# Table of Young's modulus and elastic constant C11 for crystals of four elements

The table lists the Young's modulus and elastic constant C11 of 9 crystals of four elements, calculated with PET-OMAD-S+D3(BJ) in UPET 0.3.1.

```
crystal             Young's modulus (GPa)  C11 (GPa)
CsKPdF6 (F-43m)                        21      29.32
CsKPtF6 (F-43m)                        21      29.75
CsKNiF6 (F-43m)                        22      31.64
In4GeP2Te (I-42m)                      58      72.65
Bi2TeSeS (R3m)                         61      84.05
Al2GaSbAs2 (I-4m2)                     83     111.75
Sc2AlInN4 (P3m1)                      115     233.24
NaAlSi2N4 (I-4)                       203     316.45
Y2Al2In3N7 (R3m)                      258     333.56
```

Among the 3 crystals that contain nitrogen, the Young's modulus averages 192 GPa, against 44 GPa among the others. A general tendency is seen: as the elastic constant C11 becomes higher, the Young's modulus mostly becomes higher too.